## Calculated outward shift of the neighbours, maximum shift of a host atom and defect formation energy for germanium vacancies

The values below were calculated, not measured. They cover outward shift of the neighbours, maximum shift of a host atom and defect formation energy for 17 germanium vacancies and were obtained with PBEsol in the unnamed code.

```
crystal      crystal structure                                                                  defect  mean outward shift of neighbours (Å)  max. shift of a host atom (Å)  defect formation energy (eV)
GeO2                    P3_121                                            Ge vacancy, cell of 26 atoms                                 -0.21                          0.624                         12.07
SiGe3O8                   C2/m                              Ge vacancy (site 1 of 2), cell of 47 atoms                                  0.07                          0.190                         11.47
HfNiGe            half-Heusler                                            Ge vacancy, cell of 23 atoms                                  0.07                          0.067                          4.68
Zr3Ti3SiGe2              P-62m                                            Ge vacancy, cell of 26 atoms                                  0.01                          0.041                          4.33
CeMn2Ge2                I4/mmm                                            Ge vacancy, cell of 24 atoms                                 -0.08                          0.085                          3.50
CuIrGeS4                  Imma                                            Ge vacancy, cell of 27 atoms                                 -0.01                          0.139                          3.43
Si11Ge3                     Cm                              Ge vacancy (site 2 of 3), cell of 55 atoms                                 -0.39                          0.516                          3.23
Si5Ge7                      C2                    Ge vacancy (next to 2 Ge and 2 Si), cell of 35 atoms                                 -0.43                          0.682                          3.01
MoSiGe                    I4mm                                            Ge vacancy, cell of 26 atoms                                 -0.02                          0.184                          2.78
Ru4Si3Ge                    R3                                            Ge vacancy, cell of 31 atoms                                 -0.06                          0.129                          2.56
HfFeGe                   P-62m                    Ge vacancy (next to 6 Fe and 3 Hf), cell of 26 atoms                                 -0.14                          0.597                          2.55
Ti8Si5Ge3                 P2/m                              Ge vacancy (site 1 of 2), cell of 31 atoms                                 -0.04                          0.146                          2.18
Si2Ge                    P-3m1  Ge vacancy, −1.2% biaxial strain in the (0001) plane, cell of 53 atoms                                 -0.32                          0.431                          2.00
WSiGe                       Cm               Ge vacancy (next to 2 Ge, 3 Si and 5 W), cell of 35 atoms                                 -0.06                          0.198                          1.87
Si4GeC                    P3m1                                            Ge vacancy, cell of 23 atoms                                 -0.47                          0.499                          1.56
SiGeSn2                   P3m1                             Ge vacancy (next to 4 Si), cell of 31 atoms                                 -0.63                          2.273                          1.51
Si2GeSnC2                I-4m2                                            Ge vacancy, cell of 29 atoms                                 -0.30                          0.428                         -1.07
```

Where the maximum shift of a host atom was larger, the outward shift of the neighbours was mostly smaller. The Ge vacancy in SiGe3O8 and the Ge vacancy in CeMn2Ge2 did not fit the tendency. The Ge vacancy in SiGe3O8 had the larger maximum shift of a host atom, 0.190 Å against 0.085 Å, and still the larger outward shift of the neighbours, 0.07 Å against -0.08 Å. The defects are neutral, and their energies are for atoms exchanged with the pure elements.